Listed below are 15 antimony-doped crystals with their density of states near the Fermi level and change in volume per atom. All values were calculated with r2SCAN, using the unnamed plane-wave code.

| crystal | crystal structure | defect | DOS within 0.4 eV of the Fermi level (states/eV per atom) | change in volume (%) |
|---|---|---|---|---|
| LaNiAuSn2 | Cmme | Sb-doped, cell of 30 atoms | 0.392 | 0.07 |
| TaC | rock salt | Sb-doped, cell of 54 atoms | 0.260 | 0.82 |
| GeSn2Te4 | P-1 | Sb-doped, cell of 35 atoms | 0.359 | 0.34 |
| Ti3Co3SiGe2 | P-6 | Sb-doped, cell of 27 atoms | 0.690 | 2.08 |
| Cu2GeSe2S | Imm2 | Sb-doped, cell of 30 atoms | 0.293 | 1.65 |
| Y5Si3 | P6_3/mcm | Sb-doped, cell of 32 atoms | 0.576 | 0.95 |
| NaLiSn4As4 | P2/m | Sb-doped, cell of 30 atoms | 0.218 | 0.08 |
| Mo5Si3 | I4/mcm | Sb-doped, cell of 48 atoms | 0.628 | 1.49 |
| BeCu2GeSe4 | I-42m | Sb-doped, cell of 32 atoms | 0.189 | 1.46 |
| Hf5Ge3 | P6_3/mcm | Sb-doped, cell of 32 atoms | 0.481 | 1.23 |
| BaNb4O6 | P4/mmm | Sb-doped, cell of 33 atoms | 0.242 | 2.38 |
| V3Ge | Pm-3n | Sb-doped, cell of 32 atoms | 1.137 | 1.46 |
| Si4GeC3 | Amm2 | Sb-doped, cell of 32 atoms | 0.088 | 1.18 |
| TaSiC2 | R3m | Sb-doped, cell of 64 atoms | 0.297 | 1.27 |
| PtIrSi2 | P2_1/m | Sb-doped, cell of 32 atoms | 0.155 | 2.14 |

Knowing the change in volume per atom of a crystal in this table says little about its density of states near the Fermi level. At the top of the range in density of states near the Fermi level stands Sb-doped V3Ge, with 1.137 states/eV per atom. At the bottom stands Sb-doped Si4GeC3, with 0.088 states/eV per atom.